This table holds calculated substitution energy and gap between filled and empty levels for 8 point defects in crystals that contain lead. The method is PBEsol, and the program is Quantum ESPRESSO 7.5.

| crystal | crystal structure | defect | substitution energy (eV) | gap between filled and empty levels (eV) |
|---|---|---|---|---|
| PbBrF | P4/nmm | S-doped, cell of 24 atoms | 2.5 | 0.21 |
| PbI2 | – | Tl-doped, sheet, cell of 36 atoms | 1.1 | 0.12 |
| PbSe | rock salt | S-doped, cell of 32 atoms | 0.0 | 0.14 |
| Pb7Te2S5 | C2/m | Sb-doped, cell of 28 atoms | 1.1 | 0.00 |
| TiSnPb2O6 | P4mm | Ta-doped, cell of 40 atoms | -3.4 | 0.00 |
| Pb2SeS | P4/mmm | Cl-doped, +0.75% biaxial strain in the (001) plane, cell of 32 atoms | -0.3 | 0.00 |
| LiPb2BiO6 | R3 | Hf-doped, cell of 30 atoms | -7.9 | 0.99 |
| SnPbF4 | C222_1 | Sb-doped, cell of 24 atoms | 2.2 | 0.00 |

The gap between filled and empty levels and the substitution energy vary here without any clear connection. All defects here are neutral. Their energies assume atoms are exchanged with the pure elements.